## Minimum direct gaps of crystals of four elements

This table holds minimum direct gaps for 9 crystals of four elements. The values come from HSE06 calculations in VASP 6.6.1. Geometries were relaxed with r2SCAN in a preceding step. Mean atomic mass comes from the formula, not from the calculations.

| crystal | mean atomic mass (u) | minimum direct gap (eV) |
|---|---|---|
| SnPb4Se3S2 (R-3m) | 124.85 | 0.615 |
| Ga2In2Te3Se (Fmm2) | 103.86 | 0.917 |
| Zn2GaCuTe4 (I-42m) | 96.80 | 1.683 |
| LaHfNO2 (Pmma) | 72.68 | 2.280 |
| Ba2TiSnO6 (P4mm) | 53.72 | 4.628 |
| Al3CuP2Se2 (P-4m2) | 45.55 | 1.944 |
| Al2GaAsP2 (Imm2) | 43.43 | 2.391 |
| Sr2InPO6 (P4/mmm) | 41.70 | 3.465 |
| YSc2AlO6 (R32) | 30.18 | 5.033 |

As a rule, a higher mean atomic mass goes with a smaller minimum direct gap in this table. Compare Ba2TiSnO6 and Al2GaAsP2: the mean atomic mass is 53.72 u against 43.43 u, the minimum direct gap 4.628 eV against 2.391 eV, so Ba2TiSnO6 combines a higher mean atomic mass with a minimum direct gap that is larger. The largest minimum direct gap belongs to YSc2AlO6, the smallest to SnPb4Se3S2.